**Minimum direct gap, density and volume per atom across crystals that contain zirconium**

This page collects the calculated minimum direct gap, density and volume per atom of 6 crystals that contain zirconium, obtained with BLYP in the unnamed plane-wave code. Mean atomic masses come from the formulas, not from the calculations.

| crystal | structure | mean atomic mass (u) | minimum direct gap (eV) | density (g/cm³) | volume per atom (Å³) |
|---|---|---|---|---|---|
| Ca2ZrTiO6 | I4/m | 32 | 2.84 | 4.11 | 12.724 |
| ZrO2 | I4_1/amd | 41 | 4.07 | 4.57 | 14.940 |
| Sr2ZrTiO6 | I4/m | 41 | 2.60 | 5.04 | 13.523 |
| BaZrN2 | P4/nmm | 64 | 1.23 | 5.56 | 19.155 |
| Ba2ZrTiO6 | Fm-3m | 51 | 2.30 | 5.87 | 14.430 |
| ZrHf3O8 | P-42m | 63 | 4.47 | 8.81 | 11.848 |

Where the volume per atom is larger, the minimum direct gap is usually smaller. ZrO2 goes against this: its volume per atom is larger than that of Sr2ZrTiO6 (14.940 Å³ against 13.523 Å³), yet its minimum direct gap is larger (4.07 eV against 2.60 eV). The minimum direct gap ranges from 1.23 eV for BaZrN2 to 4.47 eV for ZrHf3O8.

Volumes from BLYP tend to be slightly too large, which makes the densities slightly too low.